# A table of mean nearest-neighbour distance and net spin moment per atom for crystals that contain oxygen

This table collects calculated values for 13 crystals that contain oxygen. The properties shown are mean nearest-neighbour distance and net spin moment per atom, and every value comes from HSE06 calculations in the unnamed plane-wave code.

\begin{tabular}{lrrr}
\hline
crystal & structure & mean nearest-neighbour distance (Å) & net moment per atom (μB) \\
\hline
La2NiO4 & I4/mmm & 2.13 & 0.00 \\
Ti3VO8 & Immm & 1.92 & 0.08 \\
La2TiInO6 & R-3 & 2.12 & 0.10 \\
Sr3NiO4 & Pm-3m & 2.49 & 0.25 \\
La2MnCdO6 & R3 & 2.04 & 0.30 \\
Ca2ScRuO6 & Fm-3m & 2.09 & 0.30 \\
BaCaGaRuO6 & F-43m & 2.11 & 0.30 \\
La2InFeO6 & R-3 & 2.10 & 0.50 \\
MnAlCdAgO4 & I-4 & 1.93 & 0.62 \\
MoO2 & fluorite & 2.12 & 0.67 \\
Ba2Fe2Se2OF2 & I4/mmm & 2.48 & 0.89 \\
Gd3YSc4O12 & Pm & 2.12 & 1.05 \\
Ba2GaFe3O8 & P3 & 1.99 & 1.07 \\
\hline
\end{tabular}

The crystal with the largest mean nearest-neighbour distance is Sr3NiO4 (2.49 Å), and the one with the smallest mean nearest-neighbour distance is Ti3VO8 (1.92 Å). If we compare the mean nearest-neighbour distance with the net spin moment per atom, no clear pattern appears. Knowing one of them here does not tell us much about the other. La2InFeO6 and Gd3YSc4O12 have nearly the same mean nearest-neighbour distance, 2.10 Å and 2.12 Å, but their net spin moment per atom differs clearly: 0.50 μB against 1.05 μB.